Calculations with optB88-vdW, run in SIESTA 5.4.2, provide the density of states near the Fermi level and work function of the 10 films with (010) faces below. The geometries rest on a prior relaxation with PBEsol, a different method from the one used for the values.

```json
[
  {"crystal": "NbWSi3Ge(010)", "crystal structure": "Amm2", "film": "9.2 Å", "DOS within 0.2 eV of the Fermi level (states/eV per atom)": 0.567, "work function (eV)": 4.22},
  {"crystal": "MgSb2(010)", "crystal structure": "P2_1/m", "film": "4.0 Å", "DOS within 0.2 eV of the Fermi level (states/eV per atom)": 0.444, "work function (eV)": 4.17},
  {"crystal": "NbWO4(010)", "crystal structure": "Cmmm", "film": "14.1 Å", "DOS within 0.2 eV of the Fermi level (states/eV per atom)": 0.464, "work function (eV)": 5.06},
  {"crystal": "NiPtSiGe(010)", "crystal structure": "P2_1/m", "film": "3.5 Å", "DOS within 0.2 eV of the Fermi level (states/eV per atom)": 0.410, "work function (eV)": 4.64},
  {"crystal": "TaNbAsP(010)", "crystal structure": "Imm2", "film": "5.1 Å", "DOS within 0.2 eV of the Fermi level (states/eV per atom)": 0.893, "work function (eV)": 4.31},
  {"crystal": "Zr2HfTiN2(010)", "crystal structure": "Amm2", "film": "11.4 Å", "DOS within 0.2 eV of the Fermi level (states/eV per atom)": 0.819, "work function (eV)": 2.80},
  {"crystal": "NiCu5(010)", "crystal structure": "Cmmm", "film": "5.3 Å", "DOS within 0.2 eV of the Fermi level (states/eV per atom)": 0.329, "work function (eV)": 4.77},
  {"crystal": "Ti3CrN4(010)", "crystal structure": "C2/m", "film": "4.4 Å", "DOS within 0.2 eV of the Fermi level (states/eV per atom)": 0.568, "work function (eV)": 3.59},
  {"crystal": "Ti2SiGe(010)", "crystal structure": "P-6m2", "film": "7.0 Å", "DOS within 0.2 eV of the Fermi level (states/eV per atom)": 1.054, "work function (eV)": 3.26},
  {"crystal": "CoPtSiGe(010)", "crystal structure": "Pmc2_1", "film": "12.1 Å", "DOS within 0.2 eV of the Fermi level (states/eV per atom)": 0.363, "work function (eV)": 4.60}
]
```

NbWO4(010) shows the largest work function in the table, at 5.06 eV, while Zr2HfTiN2(010) shows the smallest work function, at 2.80 eV. The work function and the density of states near the Fermi level mostly run in opposite directions: a larger work function usually comes with a lower density of states near the Fermi level. NbWO4(010) runs against this trend. Its work function is larger than that of CoPtSiGe(010) (5.06 eV against 4.60 eV), yet its density of states near the Fermi level is higher (0.464 states/eV per atom against 0.363 states/eV per atom).